### The minimum direct gaps of crystals with the zinc-blende structure

Listed below are 10 crystals with the zinc-blende structure together with their minimum direct gaps, as calculated in GPAW 26.7.0 at the PBE level. Note for reference: the atomic positions and cells were relaxed with PBEsol before these calculations were run. Bear in mind that the mean atomic mass is a property of the formula alone and not an output of the calculations.

| crystal | mean atomic mass (u) | minimum direct gap (eV) |
|---|---|---|
| ZnTe | 96 | 1.4 |
| SiSn | 73 | 0.7 |
| SiGe | 50 | 1.7 |
| ZnS | 49 | 2.2 |
| BeSe | 44 | 4.4 |
| BAs | 43 | 3.3 |
| TiC | 30 | 0.4 |
| BeS | 21 | 5.9 |
| AlN | 20 | 4.2 |
| BeO | 13 | 7.5 |

- For the minimum direct gap, the extremes are BeO (7.5 eV) and TiC (0.4 eV), the former being the largest and the latter the smallest.
- The mean atomic mass and the minimum direct gap tend to move in opposite directions: a higher mean atomic mass mostly goes with a smaller minimum direct gap.
- Compare SiGe with TiC. The mean atomic mass is 50 u for SiGe and 30 u for TiC, so SiGe has the higher mean atomic mass, but its minimum direct gap is larger: 1.7 eV against 0.4 eV.
- The mean minimum direct gap is 5.9 eV among the 3 crystals that contain beryllium and 2.0 eV among those that do not.
- Down the group, the minimum direct gap falls steadily: BeO 7.5 eV, BeS 5.9 eV, BeSe 4.4 eV.